Table contents: band gaps of 10 crystals of space group I4mm that contain oxygen, from rSCAN calculations performed with VASP 6.6.1. The calculations used structures relaxed at the PBEsol level. The mean atomic mass column is obtained from composition alone, not from the calculations.

| crystal | band gap (eV) | mean atomic mass (u) |
|---|---|---|
| Sr3NbAlO7 | 0.44 | 41.2 |
| TiWO5 | 1.06 | 44.5 |
| K3NaBr2O | 1.46 | 45.2 |
| WGeO5 | 2.24 | 48.1 |
| RuWO5 | 0.00 | 52.1 |
| WSnO5 | 2.59 | 54.6 |
| TaSbO5 | 2.34 | 54.7 |
| Sr3HfSnO7 | 3.74 | 56.0 |
| HfWO5 | 1.92 | 63.2 |
| HfSnPb3O7 | 2.43 | 85.9 |

The band gap of Sr3HfSnO7, 3.74 eV, is the maximum of the set. The minimum, 0.00 eV, belongs to RuWO5. In most cases the band gap is larger where the mean atomic mass is higher. HfWO5 deviates from this trend: its mean atomic mass (63.2 u) exceeds that of WSnO5 (54.6 u), yet its band gap (1.92 eV) is smaller than that of WSnO5 (2.59 eV).